Antimony-doped crystals that contain germanium compared by substitution energy and maximum gap near the Fermi level

We calculated the substitution energy and maximum gap near the Fermi level of 11 antimony-doped crystals that contain germanium with r2SCAN, running the calculations in GPAW. The table gathers the results.

```
crystal    crystal structure                      defect  substitution energy (eV)  max. gap near the Fermi level (eV)
SiGe2                  I-4m2  Sb-doped, cell of 30 atoms                     1.065                                0.75
Si7Ge                   P3m1  Sb-doped, cell of 32 atoms                     1.087                                0.47
HfGe5N8                  I-4  Sb-doped, cell of 28 atoms                     2.341                                0.66
Ge2SnTe3                  Cm  Sb-doped, cell of 24 atoms                     1.044                                0.31
Ge4Te3Se                  Cm  Sb-doped, cell of 24 atoms                     0.573                                0.26
SiGe2SnO8               Imm2  Sb-doped, cell of 36 atoms                     2.725                                1.87
CdGeO3                  R-3c  Sb-doped, cell of 40 atoms                     1.686                                1.36
Si4Ge3Sn                  Cm  Sb-doped, cell of 32 atoms                     0.617                                0.46
SiGe                  P6_3mc  Sb-doped, cell of 32 atoms                     0.990                                0.29
Si9Ge                    I-4  Sb-doped, cell of 30 atoms                     1.062                                0.71
Si7Ge9                  P3m1  Sb-doped, cell of 48 atoms                     1.120                                0.33
```

A crystal with a higher substitution energy will, more often than not, also have a larger maximum gap near the Fermi level. Sb-doped Si7Ge9 and Sb-doped Si9Ge run against this tendency. Sb-doped Si7Ge9 has the higher substitution energy of the two (1.120 eV and 1.062 eV), while its maximum gap near the Fermi level is smaller (0.33 eV and 0.71 eV). The largest maximum gap near the Fermi level belongs to Sb-doped SiGe2SnO8 (1.87 eV), the smallest to Sb-doped Ge4Te3Se (0.26 eV).

We treat the defects as neutral, and their energies are given for atoms exchanged with the pure elements.